# Densities of states near the Fermi level of crystals that contain scandium

Using CP2K with PBE, we computed the densities of states near the Fermi level of 9 crystals that contain scandium, and the table reports the results. The geometries were taken from a preceding relaxation with PBEsol. The mean atomic mass is given for reference and follows from the formula, not from the calculations.

| crystal | DOS within 0.2 eV of the Fermi level (states/eV per atom) | mean atomic mass (u) |
|---|---|---|
| ScZr3 (Cu3Au type) | 1.417 | 79.66 |
| ScHfCu2 (P4/mmm) | 1.090 | 87.63 |
| ScHfMn4 (F-43m) | 1.078 | 73.87 |
| ScNbNi2 (Pm) | 0.721 | 63.81 |
| ScHfNi4 (F-43m) | 0.678 | 76.37 |
| ScCu (CsCl type) | 0.658 | 54.25 |
| Sc6SnB2Sb (P4/mmm) | 0.355 | 53.18 |
| ScGaGeSe4 (I-4m2) | 0.290 | 71.88 |
| La2Sc3N5 (Immm) | 0.093 | 48.27 |

- Among these crystals, ScZr3 has the highest density of states near the Fermi level, 1.417 states/eV per atom, and La2Sc3N5 the lowest, 0.093 states/eV per atom.
- A higher density of states near the Fermi level is mostly accompanied by a higher mean atomic mass in this set, though not in every case.
- Compared with ScGaGeSe4, ScCu has a higher density of states near the Fermi level (0.658 states/eV per atom versus 0.290 states/eV per atom) but a mean atomic mass that is lower (54.25 u versus 71.88 u), contrary to the general tendency.